A computational survey of maximum zone-centre phonon frequency without LO shift and shear modulus in crystals of space group R-3m that contain selenium

I calculated the maximum zone-centre phonon frequency without LO shift and shear modulus of 6 crystals of space group R-3m that contain selenium with MACE-MPA-0 in MACE and list the results in the table below.

| crystal | max. phonon at Γ, no LO shift (cm⁻¹) | shear modulus (GPa) |
|---|---|---|
| Mg2ZnCdSe4 | 281 | 27.40 |
| Sn2SeS | 181 | 19.68 |
| BaMgSe2 | 231 | 18.65 |
| CdPb6Se7 | 175 | 17.89 |
| ZnSnSe2 | 142 | 17.22 |
| Li2Pd3Se8S | 329 | 9.48 |

I find the highest shear modulus for Mg2ZnCdSe4 and the lowest for Li2Pd3Se8S, at 27.40 GPa and 9.48 GPa respectively. Sorting the crystals by maximum zone-centre phonon frequency without LO shift reveals no clear pattern in the shear modulus.